### Computed minimum optical phonon frequency, volume per atom, shear modulus and bulk modulus for crystals that contain caesium

This table brings together 14 crystals that contain caesium and reports their minimum optical phonon frequency, volume per atom, shear modulus and bulk modulus, which we compute with SevenNet-l3i5 in SevenNet 0.13.0.

| crystal | min. optical phonon at Γ (cm⁻¹) | volume per atom (Å³) | shear modulus (GPa) | bulk modulus (GPa) |
|---|---|---|---|---|
| CsLaSb2O7 (P4/mmm) | 42.92 | 16.39 | 38.2 | 72.11 |
| Cs2TaNbO6 (Pmm2) | 50.11 | 18.84 | 30.7 | 65.86 |
| CsLaIrO4 (I4mm) | 41.31 | 15.49 | 25.6 | 111.53 |
| CsBiF4 (R-3m) | -95.88 | 20.36 | 15.7 | 43.74 |
| Cs2AgPBr6 (P4/mmm) | -238.69 | 33.09 | 12.0 | 22.50 |
| Cs4KF5 (C2/m) | 40.33 | 26.96 | 11.1 | 19.57 |
| CsLiMoO4 (F-43m) | -75.09 | 22.51 | 11.0 | 31.88 |
| Cs4PtRhF12 (P-3m1) | 29.64 | 20.11 | 6.6 | 17.28 |
| Cs4PtIrF12 (P-3m1) | 25.30 | 20.14 | 5.4 | 15.49 |
| Cs4NbPtF12 (P-3m1) | 22.95 | 21.86 | 4.1 | 10.68 |
| Cs2RbBr3 (I4/mmm) | 14.23 | 48.46 | 3.1 | 10.23 |
| Cs4NbAlBr12 (R-3m) | 14.08 | 40.24 | 3.0 | 7.06 |
| Cs2TiI3Br3 (R3m) | 19.32 | 42.03 | 3.0 | 7.43 |
| Cs2RbI3 (I4/mmm) | 11.71 | 57.94 | 2.5 | 7.97 |

CsLaIrO4 has the highest bulk modulus in the table, 111.53 GPa, and Cs4NbAlBr12 the lowest, 7.06 GPa. The bulk modulus and the shear modulus mostly rise together in this table. One exception involves Cs2RbI3 and Cs4NbAlBr12. Although Cs2RbI3 has the higher bulk modulus, with 7.97 GPa against 7.06 GPa, its shear modulus of 2.5 GPa is lower than that of Cs4NbAlBr12, 3.0 GPa. The 4 crystals that contain oxygen have a mean bulk modulus of 70.34 GPa, the others one of 16.20 GPa. Negative values in this table denote imaginary phonon frequencies. Where one appears, the structure is not stable in this form.